# Results for point defects in crystals that contain oxygen: maximum atomic spin moment and maximum gap near the Fermi level

Calculations with DD-r2SCANH, carried out in the unnamed code, provided the maximum atomic spin moment and maximum gap near the Fermi level of the 9 point defects in crystals that contain oxygen given in the table. The structures used here were obtained from a previous relaxation with r2SCAN.

| crystal | crystal structure | defect | max. spin moment of an atom (μB) | max. gap near the Fermi level (eV) |
|---|---|---|---|---|
| HfO2 | Pca2_1 | 6.25% Y | 0.13 | 6.1 |
| GaAgO2 | Pna2_1 | Zn-doped, cell of 32 atoms | 0.31 | 1.3 |
| SnO2 | rutile | 3.12% As | 0.50 | 2.2 |
| Ag3SeNO3 | R3c | Sn-doped, cell of 32 atoms | 0.54 | 1.1 |
| Ta2O5 | Cmmm | Y-doped, cell of 28 atoms | 0.63 | 3.0 |
| MoO3 | P2_1/c | Si-doped, cell of 32 atoms | 0.79 | 2.5 |
| ZrSiO4 | I4_1/amd | Cr-doped, cell of 48 atoms | 1.65 | 5.0 |
| Ta2NiO6 | P4_2/mnm | Al-doped, cell of 36 atoms | 1.75 | 3.3 |
| BiFeO3 | R3c | Ta-doped, cell of 30 atoms | 4.00 | 1.7 |

The maximum gap near the Fermi level is largest for HfO2 with 6.25% Y (6.1 eV) and smallest for Sn-doped Ag3SeNO3 (1.1 eV). Within this set, the maximum gaps near the Fermi level and maximum atomic spin moments show no evident correlation.